Mean nearest-neighbour distance and surface energy of films with (10-10) faces that contain copper

We calculate the mean nearest-neighbour distance and surface energy of 10 films with (10-10) faces that contain copper with PET-OMat-S in UPET 0.3.1 and collect the values in the table below.

| crystal | crystal structure | film | mean nearest-neighbour distance (Å) | surface energy (J/m²) |
|---|---|---|---|---|
| Cu5Pt(10-10) | P-3m1 | 4.5 Å | 2.4678 | 1.632 |
| NiCuSb2(10-10) | P-3m1 | 14.0 Å | 2.5527 | 0.764 |
| NiCu3Pt2(10-10) | P-3m1 | 4.7 Å | 2.4775 | 1.781 |
| Al2CuIr(10-10) | P6_3mc | 3.6 Å | 2.4457 | 2.007 |
| CoCu(10-10) | NiAs type | 8.5 Å | 2.4401 | 1.797 |
| AlCu(10-10) | R-3m | 7.1 Å | 2.4950 | 1.035 |
| CoCuSn2(10-10) | P-3m1 | 3.4 Å | 2.5406 | 0.961 |
| Cu2Ag(10-10) | P-3m1 | 9.3 Å | 2.5451 | 1.055 |
| ZnCu5(10-10) | P-3m1 | 8.8 Å | 2.5032 | 1.407 |
| TiCuSn(10-10) | P6_3mc | 11.5 Å | 2.6539 | 1.360 |

A higher surface energy tends to go with a smaller mean nearest-neighbour distance. TiCuSn(10-10) breaks the pattern relative to CoCuSn2(10-10). Its surface energy is higher (1.360 J/m² against 0.961 J/m²), and still its mean nearest-neighbour distance is larger (2.6539 Å against 2.5406 Å). Of all entries, Al2CuIr(10-10) reaches the highest surface energy (2.007 J/m²), while NiCuSb2(10-10) stays at the lowest (0.764 J/m²).